## Crystals of space group Fm-3m: computed Debye temperature, elastic constant C11 and formation energy

This table holds 11 crystals of space group Fm-3m. Its columns give the Debye temperature, elastic constant C11 and formation energy. All values came from r2SCAN calculations in the unnamed plane-wave code.

| crystal | elastic Debye temperature (K) | C11 (GPa) | formation energy (eV/atom) |
|---|---|---|---|
| Ca2AlRuO6 | 727 | 346.84 | −2.560 |
| K2TaVO6 | 679 | 378.19 | −2.609 |
| KLaZr2O6 | 572 | 348.10 | −3.380 |
| Ba2AlRuO6 | 560 | 268.31 | −2.528 |
| MgMnF6 | 538 | 209.76 | −3.113 |
| Ca2LiReO6 | 501 | 183.95 | −2.474 |
| Ba2GaOsO6 | 470 | 257.81 | −2.248 |
| CoPt7 | 271 | 332.51 | −0.089 |
| Ba2AlOsSe6 | 221 | 98.19 | −0.942 |
| Rb2SnCl6 | 169 | 21.64 | −1.760 |
| AcLa7 | 131 | 31.82 | 0.006 |

The highest formation energy belonged to AcLa7. It came to 0.006 eV/atom. The lowest belonged to KLaZr2O6, at −3.380 eV/atom. A higher formation energy generally went with a lower Debye temperature. This was a tendency, not a strict rule. Ca2AlRuO6 went against this. Its formation energy was higher than that of KLaZr2O6 (−2.560 eV/atom against −3.380 eV/atom). Yet its Debye temperature was higher: 727 K against 572 K. The 6 crystals that contain oxygen had a mean formation energy of −2.633 eV/atom. The others averaged −1.180 eV/atom.